We report calculated minimum optical phonon frequency, Debye temperature and longitudinal speed of sound for 8 crystals that contain tungsten. Calculations used LDA in SIESTA.

| crystal | min. optical phonon at Γ (cm⁻¹) | elastic Debye temperature (K) | longitudinal speed of sound (km/s) |
|---|---|---|---|
| VWN2 (P-3m1) | 215 | 725.0 | 7.8 |
| TaW (Cmmm) | 147 | 293.8 | 4.6 |
| Ta3W5 (Pmmm) | 91 | 331.8 | 4.9 |
| Ru3W (Pmmm) | 88 | 481.3 | 6.4 |
| ReW2O9 (Cmmm) | 30 | 605.9 | 7.9 |
| WO3 (P4/nmm) | -144 | 535.0 | 7.1 |
| WO3 (ReO3 type) | -220 | 607.0 | 7.9 |
| WO3 (P6/mmm) | -262 | 579.5 | 7.4 |

Crystals with a higher Debye temperature tend to have a higher longitudinal speed of sound. VWN2 deviates from this trend: its Debye temperature (725.0 K) exceeds that of ReW2O9 (605.9 K), yet its longitudinal speed of sound (7.8 km/s) is lower than that of ReW2O9 (7.9 km/s). Among the listed crystals, Debye temperature is highest for VWN2 (725.0 K) and lowest for TaW (293.8 K). Crystals that contain oxygen (4 in total) show a mean Debye temperature of 581.9 K, compared with 458.0 K for the others.

Negative entries in the phonon table denote imaginary frequencies, which indicate that the structure is not stable in this form.